Listed in the table are the maximum shift of a host atom, outward shift of the neighbours, defect formation energy and maximum atomic spin moment of 7 point defects in crystals that contain silicon, computed with PBE using the unnamed code.

```
crystal      crystal structure                                                defect  max. shift of a host atom (Å)  mean outward shift of neighbours (Å)  defect formation energy (eV)  max. spin moment of an atom (μB)
SiGe11                      Cm           Ge vacancy (site 2 of 11), cell of 23 atoms                          0.360                                  -0.1                          2.18                             0.013
Cs3La3Si2I4                 Cc             I vacancy (site 2 of 4), cell of 23 atoms                          0.256                                   0.0                          3.52                             0.087
ZnSiO3                     R-3                   Zn-on-Si antisite, cell of 40 atoms                          0.245                                   0.2                          7.16                             0.214
V2Si3C5                   P3m1      C-on-Si antisite (site 3 of 3), cell of 40 atoms                          0.230                                  -0.2                          3.78                             0.193
MnFe2Co6Si3             I4/mmm  Co vacancy (next to 4 Fe and 4 Si), cell of 23 atoms                          0.124                                  -0.1                          0.82                             3.022
LaMn2Si2                I4/mmm                   Si-on-Mn antisite, cell of 25 atoms                          0.113                                   0.1                          0.56                             2.110
Ni3W2Si               P6_3/mmc                   Si-on-Ni antisite, cell of 36 atoms                          0.090                                   0.0                         -0.96                             0.225
```

- Crystals with a larger maximum shift of a host atom tend to have a higher defect formation energy as well, although the trend is not strict.
- Look at the Ge vacancy in SiGe11 and the Zn-on-Si antisite in ZnSiO3 to see that the rule is not strict: the Ge vacancy in SiGe11 has a larger maximum shift of a host atom (0.360 Å against 0.245 Å), but a lower defect formation energy (2.18 eV against 7.16 eV).
- The defect formation energy ranges from -0.96 eV for the Si-on-Ni antisite in Ni3W2Si up to 7.16 eV for the Zn-on-Si antisite in ZnSiO3.

We treat every defect as neutral, and the defect energies assume that atoms are exchanged with the pure elements.